Calculated effective electron mass and effective hole mass for crystals that contain magnesium

We calculated effective electron mass and effective hole mass for 12 crystals that contain magnesium with PBEsol in VASP 6.6.1, and the results are collected in the table below.

| crystal | electron mass (mₑ) | hole mass (mₑ) |
|---|---|---|
| Mg3PbTe2Se2 (Cm) | 0.25 | 0.7 |
| BaCaMg4Bi4 (P2/m) | 0.04 | 0.1 |
| MgTe2 (Pa-3) | 0.41 | 0.6 |
| MgInSe2I (P2/m) | 0.14 | 0.4 |
| Mg3CdHgSe4S (Pm) | 0.10 | 0.3 |
| Mg2GeH2O5 (Imm2) | 0.44 | 5.8 |
| Mg3Ag2Se4 (P-43m) | 0.08 | 0.2 |
| Mg2GeSn5O8 (Pm) | 0.36 | 6.8 |
| Mg3Zn4O7 (Imm2) | 0.25 | 1.2 |
| MgAg2GeSe4 (I-4) | 0.07 | 0.2 |
| MgIn2Se2S2 (C2) | 0.18 | 0.4 |
| MgCd3Se3S (R3m) | 0.10 | 0.3 |

The effective electron mass is largest for Mg2GeH2O5, at 0.44 mₑ, and smallest for BaCaMg4Bi4, at 0.04 mₑ. In most cases a larger effective electron mass goes along with a larger effective hole mass.

MgTe2 and Mg3Zn4O7 are a case where it does not hold. MgTe2 has 0.41 mₑ for effective electron mass and Mg3Zn4O7 has 0.25 mₑ, yet the effective hole mass of MgTe2 is smaller, at 0.6 mₑ against 1.2 mₑ. Crystals that contain oxygen (3 of them) average 0.35 mₑ in effective electron mass, compared with 0.15 mₑ for the remainder.